### Results for point defects in crystals that contain niobium, change in volume per atom, gap between filled and empty levels and distance to the site's neighbours

Calculated here with PBEsol in the unnamed code: change in volume per atom, gap between filled and empty levels and distance to the site's neighbours of 6 point defects in crystals that contain niobium, one row per crystal.

| crystal | crystal structure | defect | change in volume (%) | gap between filled and empty levels (eV) | mean distance to neighbours (Å) |
|---|---|---|---|---|---|
| LiNbO3 | R3c | 25% Cu | 1.11 | 1.283 | 2.386 |
| NbPS4 | I-4 | Mo-doped, cell of 48 atoms | -0.34 | 0.000 | 2.264 |
| TaNbN2 | Cm | W-doped, cell of 32 atoms | -0.41 | 0.000 | 2.190 |
| LiNbO2 | P6_3/mmc | 25% Se | 19.50 | 0.967 | 2.603 |
| NbVO5 | Cc | 3.33% N | 0.31 | 0.766 | 1.802 |
| Ta3NbN4O4 | Cm | 12.5% C | 0.89 | 0.220 | 1.993 |

Set side by side, gap between filled and empty levels and change in volume per atom mostly move in the same direction, a larger gap between filled and empty levels going with a larger change in volume per atom. Compared with LiNbO2 with 25% Se, LiNbO3 with 25% Cu has a larger gap between filled and empty levels, 1.283 eV against 0.967 eV, and nevertheless a smaller change in volume per atom, 1.11 % against 19.50 %.